# Calculated band gap, density and volume per atom of crystals of three elements

This data set lists the band gap, density and volume per atom of 9 crystals of three elements, all calculated with SCAN in GPAW.

```
crystal   structure  band gap (eV)  density (g/cm³)  volume per atom (Å³)
TaNbCo6      P4/mmm            0.0             11.3                  11.6
GaCuS2        I-42d            1.1              4.4                  18.7
Ga2SbAs         R3m            0.0              5.4                  25.6
SrLi2Ga2     I4/mmm            0.0              3.6                  22.0
HfSiC2          R3m            1.6              7.3                  13.0
Ga4AsN3        P3m1            0.0              5.9                  14.0
Ga3InP4       P-43m            1.6              4.3                  21.7
ZrInNi2     Heusler            0.0              8.8                  15.2
LiAlSe2       I-42d            3.5              3.4                  23.1
```

- Across the table, crystals with a higher density tend to have a smaller volume per atom, although the trend is not strict.
- One departure from this trend is Ga2SbAs: its density of 5.4 g/cm³ is higher than that of SrLi2Ga2 (3.6 g/cm³), yet its volume per atom, 25.6 Å³, is larger than the 22.0 Å³ of SrLi2Ga2.
- Even with more volume per atom, Ga2SbAs ends up denser than SrLi2Ga2, because its mean atomic mass of 84.0 u exceeds the 48.2 u of SrLi2Ga2 by enough to compensate. Since density is simply mean atomic mass over volume per atom, nothing else is needed to explain this.
- The 5 crystals that contain gallium have a mean volume per atom of 20.4 Å³, compared with 15.7 Å³ for the rest.
- Among the crystals listed, the largest volume per atom belongs to Ga2SbAs (25.6 Å³) and the smallest volume per atom to TaNbCo6 (11.6 Å³).